For 7 crystals that contain oxygen, the table gives the longitudinal speed of sound, mean nearest-neighbour distance and bulk modulus as calculated with MACE-MPA-0. The calculations were run in MACE.

| crystal | structure | longitudinal speed of sound (km/s) | mean nearest-neighbour distance (Å) | bulk modulus (GPa) |
|---|---|---|---|---|
| Si3SeO8 | C2 | 5.02 | 1.644 | 24.2 |
| TiNi4SiO8 | F-43m | 7.30 | 1.846 | 173.8 |
| Ti3VO8 | C2/m | 8.83 | 1.960 | 197.9 |
| ScAlSb2O6 | R3m | 5.32 | 1.976 | 92.7 |
| HfNbO4 | P2_1/c | 6.40 | 2.073 | 206.4 |
| Na2CdSnO4 | P-6m2 | 4.52 | 2.129 | 63.9 |
| Sr2TiRuO6 | Fm-3m | 6.73 | 2.139 | 161.0 |

Of all the crystals here, Sr2TiRuO6 has the largest mean nearest-neighbour distance (2.139 Å), while Si3SeO8 has the smallest (1.644 Å). The mean nearest-neighbour distance does not follow the longitudinal speed of sound in any obvious pattern here.